**Calculated lattice parameter a, shear modulus and Debye temperature of crystals of the Cu3Au type that contain ruthenium**

Calculated lattice parameter a, shear modulus and Debye temperature for 7 crystals of the Cu3Au type that contain ruthenium are given in the table. The calculations used PBEsol as implemented in the unnamed code.

| crystal | a (Å) | shear modulus (GPa) | elastic Debye temperature (K) |
|---|---|---|---|
| AgRu3 | 3.837 | 120.55 | 435 |
| CuRu3 | 3.735 | 116.94 | 448 |
| VRu3 | 3.758 | 152.29 | 520 |
| PdRu3 | 3.788 | 178.18 | 523 |
| Ru3Mo | 3.809 | 178.16 | 532 |
| Rh3Ru | 3.776 | 189.82 | 538 |
| RhRu3 | 3.769 | 219.95 | 580 |

On the whole, the shear modulus follows the Debye temperature: where the Debye temperature is higher, the shear modulus is usually higher too. Compare CuRu3 with AgRu3. The Debye temperature is 448 K for CuRu3 and 435 K for AgRu3, so it is higher for CuRu3, yet the shear modulus of CuRu3, 116.94 GPa, is lower than the 120.55 GPa of AgRu3. Of the crystals listed, RhRu3 has the highest shear modulus, at 219.95 GPa, while CuRu3 has the lowest, at 116.94 GPa.